### Formation energy and volume per atom across crystals of space group I-4m2

Calculations with MACE-MPA-0 in MACE gave the formation energy and volume per atom listed here. The table holds 9 crystals of space group I-4m2. Note on the mass column: it is taken from the formula, not from the calculations.

```
crystal     formation energy (eV/atom)  volume per atom (Å³)  mean atomic mass (u)
Ge2SnPb2C                       0.5917                 26.14                 115.1
SmGa3Ag                        -0.4714                 19.90                  93.5
Hf2Ti2CN                       -0.9515                 14.42                  79.8
HfVNiSi2                       -0.5759                 14.56                  68.9
Lu2TaNbO8                      -3.2718                 14.37                  62.6
ZrSO                           -2.0268                 19.28                  46.4
ZrHfSiSnO8                     -2.8626                 12.45                  45.4
MgCuPCl                        -0.5719                 19.12                  38.6
MgNiPCl                        -0.5278                 18.33                  37.4
```

The largest volume per atom in the table belongs to Ge2SnPb2C. The smallest belongs to ZrHfSiSnO8. Compare volume per atom and formation energy. In most cases, the crystal with the larger volume per atom also has the higher formation energy. The tendency does not hold for ZrSO and HfVNiSi2. The volume per atom is 19.28 Å³ for ZrSO and 14.56 Å³ for HfVNiSi2. The formation energy is -2.0268 eV/atom for ZrSO and -0.5759 eV/atom for HfVNiSi2, so lower for ZrSO. For the 3 crystals that contain hafnium, the mean volume per atom comes to 13.81 Å³. For all other crystals, it comes to 19.52 Å³.